For this part of the report, 12 point defects in crystals that contain bromine were calculated with PET-OMat-S+D3(BJ) in UPET 0.3.1, and their distance to the site's neighbours and change in volume per atom are given in the table.

| crystal | crystal structure | defect | mean distance to neighbours (Å) | change in volume (%) |
|---|---|---|---|---|
| AuBr | P4_2/ncm | 25% Cd, +1.2% biaxial strain in the (001) plane | 3.01 | 6.720 |
| Rb3BrCl2 | P-6m2 | S-doped, cell of 24 atoms | 3.34 | −0.592 |
| BiSbSe2Br2 | P2_1/m | S-doped, cell of 24 atoms | 2.63 | −0.964 |
| BeBr2 | Ibam | Cl-doped, cell of 30 atoms | 2.03 | −0.671 |
| Rb3KSe2Br6Cl6 | R3m | Pt-doped, cell of 36 atoms | 2.42 | −1.043 |
| PdBr2 | C2/c | 12.5% Te | 2.56 | −6.127 |
| K5BrCl4 | R-3m | 6.67% Sr | 2.94 | 0.872 |
| NbBr4 | C2/m | 12.5% Te | 2.69 | 0.633 |
| SbSeBr | Pnma | I-doped, cell of 24 atoms | 3.14 | 1.242 |
| BiBr3 | P-31m | 8.33% Te | 3.05 | −0.490 |
| Mg4AsBr3Cl2 | P-62m | 25% Cu | 2.57 | −2.316 |
| SnPb2I4Br2 | P3m1 | Cl-doped, cell of 36 atoms | 2.93 | −0.452 |

I found that a larger change in volume per atom usually went together with a larger distance to the site's neighbours. K5BrCl4 with 6.67% Sr and S-doped Rb3BrCl2 went against this. With 0.872 %, K5BrCl4 with 6.67% Sr had a larger change in volume per atom than S-doped Rb3BrCl2, which had −0.592 %. Even so, the distance to the site's neighbours of K5BrCl4 with 6.67% Sr, 2.94 Å, was smaller than that of S-doped Rb3BrCl2, 3.34 Å. The distance to the site's neighbours ranged from 2.03 Å for Cl-doped BeBr2 to 3.34 Å for S-doped Rb3BrCl2.